## Status of the elastic constant C13, density of states near the Fermi level and formation energy calculations for crystals of space group P-3m1

Below are the elastic constant C13, density of states near the Fermi level and formation energy for 8 crystals of space group P-3m1. I obtained every value from r2SCAN calculations run in VASP.

<table>
<tr><th>crystal</th><th>C13 (GPa)</th><th>DOS within 0.2 eV of the Fermi level (states/eV per atom)</th><th>formation energy (eV/atom)</th></tr>
<tr><td>Ta2NbGe3</td><td>132.3</td><td>0.6</td><td>0.003</td></tr>
<tr><td>Nb4W5</td><td>191.2</td><td>0.5</td><td>-0.062</td></tr>
<tr><td>SrSi2Ge2</td><td>29.9</td><td>0.2</td><td>-0.128</td></tr>
<tr><td>Mg2CdBi2</td><td>25.6</td><td>0.2</td><td>-0.149</td></tr>
<tr><td>SrCd2Bi2</td><td>21.6</td><td>0.0</td><td>-0.498</td></tr>
<tr><td>Ta2NbP3</td><td>142.1</td><td>0.6</td><td>-0.549</td></tr>
<tr><td>Ta2NbC3</td><td>202.2</td><td>0.3</td><td>-0.719</td></tr>
<tr><td>Hf2TeN2</td><td>85.1</td><td>0.1</td><td>-1.704</td></tr>
</table>

Broadly, a crystal with a higher density of states near the Fermi level also has a higher elastic constant C13 in these results. I note an exception in Ta2NbGe3 compared with Ta2NbC3: its density of states near the Fermi level is higher (0.6 states/eV per atom versus 0.3 states/eV per atom), while its elastic constant C13 is lower (132.3 GPa versus 202.2 GPa). Of the crystals in the table, Ta2NbC3 has the highest elastic constant C13 (202.2 GPa) and SrCd2Bi2 the lowest elastic constant C13 (21.6 GPa).